**Crystals that contain indium, Fermi velocity and formation energy from calculation**

For 6 crystals that contain indium, the Fermi velocity and formation energy given below were calculated with PBEsol using Quantum ESPRESSO. The mean atomic mass is not a calculated result but follows from the chemical formula.

```
crystal      structure  mean Fermi velocity (×10⁵ m/s)  formation energy (eV/atom)  mean atomic mass (u)
CrInFeCu          P4mm                             1.9                      0.4022                  71.6
InCu3            P-3m1                             8.7                      0.2369                  76.4
In2Pd     antifluorite                            11.8                     -0.4167                 112.0
InSn         CsCl type                            13.4                      0.0106                 116.8
InSn3            Fm-3m                            10.7                      0.0147                 117.7
InBi              R-3m                            12.1                      0.0530                 161.9
```

Of the crystals listed, CrInFeCu has the highest formation energy (0.4022 eV/atom) and In2Pd the lowest formation energy (-0.4167 eV/atom). The formation energy broadly runs against the Fermi velocity: crystals whose Fermi velocity is higher mostly have a lower formation energy. InSn departs from this: its Fermi velocity is higher than that of In2Pd (13.4 ×10⁵ m/s against 11.8 ×10⁵ m/s), yet its formation energy is higher (0.0106 eV/atom against -0.4167 eV/atom).